Calculations with PET-OMat-S in UPET gave the formation energy and mean nearest-neighbour distance of 11 crystals of two elements, which are collected in the table below. No calculation was needed for the mean atomic mass, which was derived from the formula of each crystal.

```
crystal,mean atomic mass (u),formation energy (eV/atom),mean nearest-neighbour distance (Å)
OsB2 (Pmmn),70.62,-0.2023,1.949
Fe3Ni5 (P2/m),57.62,-0.0236,2.441
Cd4Co3 (C2/m),89.49,0.2856,2.583
CuRu (WC type),82.31,0.3180,2.628
La2Ni3 (Cmce),90.78,-0.3290,2.680
W2Mo3 (Fmmm),131.11,-0.0020,2.740
TiW3 (Cmmm),149.85,-0.0340,2.747
LiPt7 (Fm-3m),171.56,-0.2588,2.775
Au2P (cubic Laves),141.64,0.6107,2.888
CdAu3 (Fm-3m),175.83,-0.1107,2.895
ZrTe (NiAs type),109.41,-0.8302,2.936
```

A larger mean nearest-neighbour distance was usually found in the crystals whose mean atomic mass was higher. One exception was TiW3, whose mean atomic mass of 149.85 u was higher than the 109.41 u of ZrTe, while its mean nearest-neighbour distance, 2.747 Å, was smaller than that of ZrTe, 2.936 Å. Of the crystals in the table, ZrTe had the largest mean nearest-neighbour distance, at 2.936 Å, and OsB2 the smallest, at 1.949 Å.